The following table contains the effective hole mass, effective electron mass and longitudinal speed of sound of 11 crystals that contain selenium. None of the values are measured. They were obtained from calculations with LDA in CP2K 2026.2.

| crystal | hole mass (mₑ) | electron mass (mₑ) | longitudinal speed of sound (km/s) |
|---|---|---|---|
| CdSe (zinc blende) | 0.102 | 0.037 | 3.68 |
| ScSbTe2Se (R3m) | 0.223 | 0.682 | 3.74 |
| ZnCd3Se4 (Pm) | 0.158 | 0.052 | 3.82 |
| Zn4Te3Se (P-43m) | 0.183 | 0.088 | 4.05 |
| Al4TeSeS2 (Pm) | 0.741 | 0.497 | 4.07 |
| ZnCd4Se2S3 (Imm2) | 0.211 | 0.079 | 4.14 |
| Zn2TeSe (P3m1) | 0.200 | 0.084 | 4.15 |
| Zn2HgSeS2 (P3m1) | 0.168 | 0.066 | 4.16 |
| ZnAlGaSe4 (I-4) | 0.317 | 0.152 | 4.16 |
| Zn3Hg2SeS4 (Imm2) | 0.154 | 0.065 | 4.19 |
| Zn4TeSe3 (P3m1) | 0.236 | 0.083 | 4.32 |

In this table, the effective hole mass and the longitudinal speed of sound show no clear relation to each other. The values of longitudinal speed of sound span the interval between CdSe, at 3.68 km/s, and Zn4TeSe3, at 4.32 km/s.